# Birefringence and basal-plane lattice thermal conductivity at 300 K of crystals that contain oxygen from calculation

Calculations with the unnamed plane-wave code at the PBEsol level yielded the birefringence and basal-plane lattice thermal conductivity at 300 K reported below for 10 crystals that contain oxygen.

| crystal | structure | birefringence, extraordinary less ordinary index | basal-plane lattice thermal conductivity at 300 K (W/(m K)) |
|---|---|---|---|
| KTaO3 | R-3 | -0.2750 | 5 |
| La2O3 | P-3m1 | -0.0161 | 4 |
| LaLuO3 | P-6m2 | 0.2748 | 9 |
| TiSnO4 | I4_1md | 0.1752 | 6 |
| MgTiO3 | R3c | -0.1145 | 11 |
| LaVO4 | I4_1/amd | 0.2305 | 7 |
| Ba3TiSn2O9 | P-3m1 | -0.0095 | 6 |
| BeO | wurtzite | 0.0186 | 358 |
| ScInO3 | R32 | -0.0824 | 10 |
| HfSiO4 | I4_1/amd | 0.0582 | 19 |

Of all entries, BeO shows the highest basal-plane lattice thermal conductivity at 300 K, 358 W/(m K), and La2O3 the lowest, 4 W/(m K). In this set of crystals, knowing the birefringence gives little indication of the basal-plane lattice thermal conductivity at 300 K.